# Calculated defect formation energy and density of states near the Fermi level of hydrogen interstitials

The following table brings together 13 hydrogen interstitials, with defect formation energy and density of states near the Fermi level for each, as calculated with LDA in the program GPAW 26.7.0.

```
crystal   crystal structure                            defect  defect formation energy (eV)  DOS within 0.4 eV of the Fermi level (states/eV per atom)
TiTaCo6              P4/mmm  H interstitial, cell of 33 atoms                          −0.7                                                       1.08
YTi2Ga4              I4/mmm  H interstitial, cell of 29 atoms                          −0.6                                                       0.71
Ta2Si                I4/mcm  H interstitial, cell of 25 atoms                          −0.5                                                       0.56
Hf2Si                I4/mcm  H interstitial, cell of 25 atoms                          −0.9                                                       0.41
PdPTe                    Cm  H interstitial, cell of 25 atoms                           0.1                                                       0.39
MgCuO2             I4_1/amd  H interstitial, cell of 33 atoms                          −0.3                                                       0.32
TiNbAl6                C2/m  H interstitial, cell of 25 atoms                           0.0                                                       0.26
BaNbO3             P6_3/mmc  H interstitial, cell of 31 atoms                           1.0                                                       0.22
Co3NiSi8               Cmmm  H interstitial, cell of 25 atoms                           0.7                                                       0.21
Ge3Sn                  P3m1  H interstitial, cell of 33 atoms                           0.9                                                       0.17
Si2GeSn                P3m1  H interstitial, cell of 33 atoms                           0.7                                                       0.14
SiSn                     Cm  H interstitial, cell of 33 atoms                           0.7                                                       0.13
PbGeO3     cubic perovskite  H interstitial, cell of 41 atoms                           0.3                                                       0.03
```

There is a general trend linking the two properties. Crystals whose density of states near the Fermi level is higher mostly have a defect formation energy that is lower. The comparison between the H interstitial in BaNbO3 and the H interstitial in PbGeO3 breaks the pattern. The density of states near the Fermi level is 0.22 states/eV per atom for the H interstitial in BaNbO3 and 0.03 states/eV per atom for the H interstitial in PbGeO3, but the defect formation energy of the H interstitial in BaNbO3, 1.0 eV, is higher than the 0.3 eV found for the H interstitial in PbGeO3. The defect energies assume neutral defects and atoms that are exchanged with the pure elements.